**Table of formation energy and longitudinal speed of sound for crystals that contain ruthenium**

In UPET, we ran PET-MAD-S 1.6+D3(BJ) calculations on 7 crystals that contain ruthenium. The table holds the resulting formation energy and longitudinal speed of sound.

| crystal | formation energy (eV/atom) | longitudinal speed of sound (km/s) |
|---|---|---|
| Ru2SiGe (P2_1) | -0.484 | 5.2 |
| RuAsP (Pmn2_1) | -0.601 | 6.5 |
| TaRuAs (half-Heusler) | -0.550 | 5.1 |
| TaRuBi (half-Heusler) | -0.108 | 4.4 |
| Al4RuOs (C2/m) | -0.690 | 6.5 |
| GaRu2P (P2_1) | -0.523 | 5.4 |
| TaRuP (half-Heusler) | -0.639 | 5.6 |

- On the whole, the formation energy falls as the longitudinal speed of sound rises: where the longitudinal speed of sound is higher, the formation energy is mostly lower.
- Ru2SiGe and TaRuAs go against this tendency. The longitudinal speed of sound is 5.2 km/s for Ru2SiGe and 5.1 km/s for TaRuAs, so it is higher for Ru2SiGe, but the formation energy of Ru2SiGe is higher: -0.484 eV/atom compared with -0.550 eV/atom.
- With -0.108 eV/atom, the formation energy of TaRuBi is the highest in this table. The formation energy of Al4RuOs, -0.690 eV/atom, is the lowest.